This table holds density of states near the Fermi level and Fermi velocity of 7 crystals that contain copper. None of it is measured. I calculated everything with PBEsol in GPAW.

| crystal | structure | DOS within 0.2 eV of the Fermi level (states/eV per atom) | mean Fermi velocity (×10⁵ m/s) |
|---|---|---|---|
| CuAu3 | P4/mmm | 0.3 | 10.2 |
| NiCu2Sn | F-43m | 0.4 | 8.7 |
| InNiCu2 | P4/mmm | 0.5 | 6.0 |
| CdCuS2 | P3m1 | 0.5 | 3.6 |
| CuIrW2 | Pmm2 | 0.6 | 4.0 |
| AlCuRu | I4mm | 1.0 | 2.9 |
| Ti2CoCu | P4mm | 1.0 | 2.1 |

Where the Fermi velocity is higher, the density of states near the Fermi level is mostly lower. CuIrW2 and CdCuS2 go against this. CuIrW2 has the higher Fermi velocity (4.0 ×10⁵ m/s against 3.6 ×10⁵ m/s), yet its density of states near the Fermi level is higher: 0.6 states/eV per atom against 0.5 states/eV per atom. Of all entries, CuAu3 has the highest Fermi velocity (10.2 ×10⁵ m/s) and Ti2CoCu the lowest (2.1 ×10⁵ m/s).